This page collects calculated values of distance to the site's neighbours and change in volume per atom for 10 point defects in crystals that contain gallium. All calculations were carried out in MACE with MACE-MPA-0.

```
crystal,crystal structure,defect,mean distance to neighbours (Å),change in volume (%)
Ga3InSb4,R3m,"Te-doped, cell of 32 atoms",2.7984,0.42
Al7GaAs8,P-4m2,"Mg-doped, cell of 32 atoms",2.5963,1.87
GaAs,I-4m2,"Sn-doped, −3% biaxial strain in the (001) plane, cell of 32 atoms",2.5846,1.20
GaInAsP,Cm,16.7% Si,2.5141,0.38
Ga2AsP,P-4m2,6.25% Ge,2.4440,0.03
GaBP2,R3m,"Al-doped, cell of 28 atoms",2.2939,0.09
Al6GaN7,R3m,5.56% Hg,2.2033,1.42
AlGa3O6,Cm,"S-doped, cell of 30 atoms",2.1765,4.17
CrGaO3,R3c,25% Ge,1.9748,1.02
Al2GaN3,C222,"C-doped, cell of 24 atoms",1.9439,0.77
```

The distances to the site's neighbours range from 1.9439 Å for C-doped Al2GaN3 to 2.7984 Å for Te-doped Ga3InSb4. Comparing the change in volume per atom with the distance to the site's neighbours across the table reveals no consistent pattern. Of the crystals in the table, 4 contain arsenic. Their mean distance to the site's neighbours is 2.5347 Å, while that of the rest is 2.2318 Å.